## Crystals that contain tin and their effective electron mass, volume per atom and band gap

Calculations with r2SCAN in VASP 6.6.1 gave the effective electron mass, volume per atom and band gap of 10 crystals that contain tin. The table shows the results. The mean atomic mass comes from the chemical formula, not from the calculations.

```
crystal,structure,mean atomic mass (u),electron mass (mₑ),volume per atom (Å³),band gap (eV)
Cs2SnBr4Cl2,I4/mmm,86,0.474,35.18,2.0
Rb2SnBr6,Fm-3m,85,0.367,34.53,1.7
SnPbI2F2,P4mm,103,0.394,26.99,2.1
TiSnO4,Cc,38,3.706,23.89,4.4
ZrTiSn2S8,C2/m,53,0.272,22.93,0.5
TiSnS4,Imma,49,0.244,21.91,0.3
BaSr2Sn4PbO12,I4/mmm,59,0.236,13.66,2.0
Sr2HfSnO6,I4/m,57,0.393,13.45,4.9
Si3Sn3N8,R3,39,0.247,12.17,1.9
Si2SnCO8,Imm2,26,0.376,9.93,3.1
```

The effective electron mass tends to follow the band gap. When the band gap is larger, the effective electron mass is mostly larger. BaSr2Sn4PbO12 and ZrTiSn2S8 break the pattern. The band gap is 2.0 eV for BaSr2Sn4PbO12 and 0.5 eV for ZrTiSn2S8. The effective electron mass is 0.236 mₑ for BaSr2Sn4PbO12 and 0.272 mₑ for ZrTiSn2S8, so that of BaSr2Sn4PbO12 is smaller. The mean band gap is 3.6 eV for the 4 crystals that contain oxygen. It is 1.4 eV for the remaining ones.

Calculations of this kind cannot tell whether each crystal can be made. Some of them are known only on paper.